Point defects in crystals that contain rubidium: calculated outward shift of the neighbours, defect formation energy and maximum shift of a host atom

The table below lists the outward shift of the neighbours, defect formation energy and maximum shift of a host atom of 7 point defects in crystals that contain rubidium. I calculated all values with MACE-MPA-0+D3(BJ) in MACE.

| crystal | crystal structure | defect | mean outward shift of neighbours (Å) | defect formation energy (eV) | max. shift of a host atom (Å) |
|---|---|---|---|---|---|
| Rb2KTaO8 | I-42m | Rb vacancy, cell of 23 atoms | 0.02 | 3.8 | 0.17 |
| RbKIBr | P4/mmm | I vacancy, cell of 31 atoms | 0.00 | 3.4 | 0.07 |
| RbKSn2O3 | R-3m | Sn vacancy, cell of 27 atoms | 0.33 | 2.9 | 0.63 |
| Rb2PtI6 | Fm-3m | I-on-Pt antisite, cell of 36 atoms | 0.38 | 1.6 | 0.38 |
| RbNiCl3 | P6_3/mmc | Ni vacancy, cell of 29 atoms | 0.20 | 1.4 | 0.25 |
| CsRbSnI6 | F-43m | Rb-on-Cs antisite, cell of 36 atoms | -0.02 | 0.3 | 0.02 |
| Cs2Rb2BrCl3 | Pmm2 | Cl-on-Br antisite, +0.8% biaxial strain in the (100) plane, cell of 32 atoms | -0.04 | -0.3 | 0.07 |

A larger maximum shift of a host atom usually goes with a larger outward shift of the neighbours here. Compare the Sn vacancy in RbKSn2O3 with the I-on-Pt antisite in Rb2PtI6. Although the Sn vacancy in RbKSn2O3 has the larger maximum shift of a host atom, 0.63 Å against 0.38 Å, its outward shift of the neighbours of 0.33 Å is smaller than that of the I-on-Pt antisite in Rb2PtI6, 0.38 Å. Of all the crystals here, the I-on-Pt antisite in Rb2PtI6 has the largest outward shift of the neighbours (0.38 Å), while the Cl-on-Br antisite in Cs2Rb2BrCl3 has the smallest (-0.04 Å).

Each defect is neutral, and its energy is taken relative to the pure elements with which atoms are exchanged.